## Computed change in volume per atom and substitution energy for a set of point defects in crystals that contain nitrogen

Calculations with PBEsol in GPAW provided the change in volume per atom and substitution energy of 9 point defects in crystals that contain nitrogen, which are presented in the following table.

```
crystal    crystal structure                      defect  change in volume (%)  substitution energy (eV)
Sc2AgGeN4              P-6m2  In-doped, cell of 32 atoms                  0.86                     4.138
MoN2                P6_3/mmc  Nb-doped, cell of 24 atoms                  0.99                    -0.396
ScInN2                P4/mmm  Ge-doped, cell of 32 atoms                  4.90                     5.542
Si3Ge3N8                  R3   O-doped, cell of 28 atoms                  1.61                     0.397
Si3N4                 P6_3/m   O-doped, cell of 28 atoms                  0.68                     1.056
Si2GeN4               P2_1/m   V-doped, cell of 28 atoms                  1.86                     1.872
Ge2SiN4                   P1  Al-doped, cell of 28 atoms                  0.26                    -0.709
Ge3N4                 P6_3/m  Si-doped, cell of 28 atoms                 -1.45                    -2.344
ZrN                rock salt   S-doped, cell of 32 atoms                  3.01                     2.333
```

Ge-doped ScInN2 shows the largest change in volume per atom in the set, 4.90 %, while the smallest change in volume per atom, -1.45 %, is found for Si-doped Ge3N4. Crystals with a larger change in volume per atom tend to have a higher substitution energy as well, although the trend is not without exceptions. An exception is Nb-doped MoN2. Its change in volume per atom (0.99 %) is larger than that of O-doped Si3N4 (0.68 %), yet its substitution energy, -0.396 eV, is lower than the 1.056 eV of O-doped Si3N4. The defects are neutral, and their energies refer to atoms exchanged with the pure elements.